This table holds calculated values, not measured ones: the minimum optical phonon frequency and electronic permittivity of 14 crystals of three elements, obtained with PBEsol in VASP.

```
crystal	structure	min. optical phonon at Γ (cm⁻¹)	electronic relative permittivity
SiCO4	P2_1	130.75	2.9
ZnGa2S4	I-42m	101.49	6.3
ZrHfO4	Pban	94.32	5.4
KIO3	R3m	89.89	4.2
SnSiO4	Pc	71.96	2.7
ScGaO3	P6_3/mmc	71.36	4.8
Sr2PbO4	Pbam	69.07	4.7
Th2SeN2	I4/mmm	59.89	9.1
Li2PtF6	P4_2/mnm	47.71	2.7
GaAgO2	P6_3/mmc	39.60	6.2
CsRbI2	P4/mmm	35.96	3.4
YTlS2	P6_3/mmc	35.90	7.6
CsRbF2	P4/mmm	-33.26	2.6
Ti3SnO8	Cmmm	-38.02	6.8
```

The electronic permittivity and the minimum optical phonon frequency do not appear to be related in any clear way here. I find the highest electronic permittivity for Th2SeN2, 9.1, and the lowest for CsRbF2, 2.6.

A negative entry in this table of phonon frequencies stands for an imaginary frequency, and such a frequency tells us that the structure, as given, is not stable.